## Crystals that contain indium: band gap, volume per atom and formation energy

For 12 crystals that contain indium, the band gap, volume per atom and formation energy were calculated with revPBE+D3(BJ), using VASP 6.6.1, and the results are collected in the following table. The mean atomic mass given in the table is not a result of the calculations but follows directly from the formula.

| crystal | structure | band gap (eV) | volume per atom (Å³) | formation energy (eV/atom) | mean atomic mass (u) |
|---|---|---|---|---|---|
| MgInAgSn | F-43m | 0.000 | 21.9 | 0.0066 | 91 |
| In2AuSb3 | P-3m1 | 0.000 | 25.6 | -0.0084 | 132 |
| In2SbAs | R3m | 0.000 | 31.4 | -0.0344 | 107 |
| In3Sb2As | Imm2 | 0.000 | 32.4 | -0.0235 | 110 |
| In2BSb3 | P-3m1 | 0.000 | 23.0 | 0.3152 | 101 |
| Al2Ga3InAs6 | P3m1 | 0.350 | 23.4 | -0.2611 | 69 |
| AlInSbP | Pmm2 | 0.375 | 26.6 | -0.0945 | 74 |
| GaInS3 | R-3 | 0.686 | 19.8 | -0.7063 | 56 |
| Al2Ga3InP6 | P3m1 | 1.096 | 20.7 | -0.3614 | 47 |
| AlInAsP | Pmm2 | 1.192 | 23.7 | -0.2663 | 62 |
| AlGa2InS6 | R3 | 1.273 | 18.5 | -0.8286 | 47 |
| In2Ag3BiO6 | C2/m | 1.810 | 16.0 | -0.9052 | 72 |

The volume per atom and the mean atomic mass rise together in most cases, though not in every pair of crystals. Al2Ga3InP6 departs from this trend. Its volume per atom is larger than that of In2Ag3BiO6 (20.7 Å³ against 16.0 Å³), yet its mean atomic mass is lower (47 u against 72 u). The comparison of AlInAsP with MgInAgSn likewise departs from the trend. Here AlInAsP exhibits the larger volume per atom (23.7 Å³ versus 21.9 Å³), yet its mean atomic mass of 62 u is lower than the 91 u found for MgInAgSn. The volume per atom ranges from 16.0 Å³ for In2Ag3BiO6 to 32.4 Å³ for In3Sb2As.